Calculated band gaps of crystals of space group P2_1/m

We calculated the band gaps for 16 crystals of space group P2_1/m with HSE06@PBE in GPAW. The results are given in the table. The structures used here had first been relaxed with a different method, PBEsol. The mean atomic mass needed no calculation of the kind described above, since it followed from the formula alone.

```json
[
  {"crystal": "NaHO", "band gap (eV)": 4.8, "mean atomic mass (u)": 13.3},
  {"crystal": "NaClO3", "band gap (eV)": 6.8, "mean atomic mass (u)": 21.3},
  {"crystal": "KHS", "band gap (eV)": 4.5, "mean atomic mass (u)": 24.1},
  {"crystal": "ZrSi2N4", "band gap (eV)": 3.3, "mean atomic mass (u)": 29.1},
  {"crystal": "K2SiSnCO7", "band gap (eV)": 5.1, "mean atomic mass (u)": 29.1},
  {"crystal": "MgGeO2", "band gap (eV)": 3.2, "mean atomic mass (u)": 32.2},
  {"crystal": "K2BiPCO7", "band gap (eV)": 5.3, "mean atomic mass (u)": 36.8},
  {"crystal": "Rb2AgPO4", "band gap (eV)": 4.0, "mean atomic mass (u)": 46.7},
  {"crystal": "Rb2AgAsO4", "band gap (eV)": 3.2, "mean atomic mass (u)": 52.2},
  {"crystal": "Rb2AgSbO4", "band gap (eV)": 2.6, "mean atomic mass (u)": 58.1},
  {"crystal": "RbSnCl3", "band gap (eV)": 3.5, "mean atomic mass (u)": 62.1},
  {"crystal": "BaSeS3", "band gap (eV)": 1.8, "mean atomic mass (u)": 62.5},
  {"crystal": "PbSeO3", "band gap (eV)": 3.9, "mean atomic mass (u)": 66.8},
  {"crystal": "CdPbO2", "band gap (eV)": 1.8, "mean atomic mass (u)": 87.9},
  {"crystal": "Cs2HfS3", "band gap (eV)": 2.5, "mean atomic mass (u)": 90.1},
  {"crystal": "RbHfAgTe3", "band gap (eV)": 0.9, "mean atomic mass (u)": 125.8}
]
```

As a rule, though not without exceptions, the crystals with the higher mean atomic mass were those with the smaller band gap. For PbSeO3 compared with MgGeO2, the tendency was reversed. The mean atomic mass was 66.8 u against 32.2 u, while the band gap was 3.9 eV against 3.2 eV, so PbSeO3 had the higher mean atomic mass and still the larger band gap.